For 12 crystals of 5 elements, the volume per atom, formation energy, effective electron mass and band gap given here were obtained from PBEsol calculations carried out with CP2K 2026.2.

\begin{tabular}{lrrrrr}
\hline
crystal & structure & volume per atom (Å³) & formation energy (eV/atom) & electron mass (mₑ) & band gap (eV) \\
\hline
Cd2Pb2TeSe2S & Pc & 26.941 & -0.454 & 0.2 & 0.3 \\
Cd2SiGeAsP3 & P1 & 22.656 & -0.136 & 0.1 & 0.9 \\
KPTeH2O3 & Cm & 16.409 & -1.428 & 0.6 & 2.8 \\
SrAlGaGe2O8 & P3 & 15.225 & -2.196 & 0.4 & 3.1 \\
BaSrCaWO6 & I-4 & 14.307 & -2.936 & 0.9 & 3.1 \\
Ba4ZrTiSn2O12 & I4/mmm & 14.214 & -2.738 & 0.3 & 1.6 \\
BiSbAsPO10 & P1 & 14.034 & -1.203 & 0.9 & 1.1 \\
LaY3Ta2Nb2O16 & C2 & 12.472 & -3.298 & 3.2 & 3.6 \\
LuScTaNbO8 & P2 & 11.879 & -3.255 & 2.2 & 3.7 \\
YScTaNbO8 & P2 & 11.839 & -3.275 & 2.0 & 3.5 \\
ZrSiGeSnO8 & Pm & 10.821 & -2.227 & 0.3 & 1.4 \\
ZrHfTiSiO8 & I-4 & 10.195 & -3.294 & 2.3 & 3.1 \\
\hline
\end{tabular}

The formation energy and the volume per atom tend to rise together: where the formation energy is higher, the volume per atom is mostly larger too. This is not without exceptions. ZrSiGeSnO8, whose formation energy of −2.227 eV/atom is higher than that of LaY3Ta2Nb2O16 (−3.298 eV/atom), has a volume per atom of 10.821 Å³, which is smaller than the 12.472 Å³ of LaY3Ta2Nb2O16. Of all the crystals in the table, Cd2Pb2TeSe2S shows the largest volume per atom (26.941 Å³) and ZrHfTiSiO8 the smallest (10.195 Å³).